Computed work function and density of states near the Fermi level for films with (001) faces

For 10 films with (001) faces, the work function and density of states near the Fermi level were calculated with rev-vdW-DF2. The calculations were performed with CP2K, and the results are collected in the table. Prior to these calculations, all structures had been relaxed with PBE.

```
crystal	crystal structure	film	work function (eV)	DOS within 0.2 eV of the Fermi level (states/eV per atom)
PdSi(001)	Pnma	12.4 Å	4.62	0.48
Ti2Pd3(001)	Cmcm	6.9 Å	4.30	1.03
AuSn4(001)	Ccce	13.3 Å	4.34	0.56
PdGe(001)	Pnma	6.3 Å	4.50	0.52
TiVSi4(001)	P2/c	8.1 Å	4.46	0.64
PdSe2(001)	Pa-3	9.4 Å	5.01	0.42
Nb(001)	bcc	16.5 Å	3.74	1.24
TiN(001)	rock salt	14.9 Å	3.18	0.48
IrRu(001)	Pmmn	4.7 Å	5.16	2.07
Ta2NbSi6(001)	C222	19.8 Å	4.56	0.58
```

The largest work function in the table is found for IrRu(001), at 5.16 eV, and the smallest for TiN(001), at 3.18 eV. For the crystals in the table, the work function gives no clear indication of the density of states near the Fermi level. The 3 crystals that contain titanium have a mean work function of 3.98 eV, whereas the mean for the remaining crystals is 4.56 eV.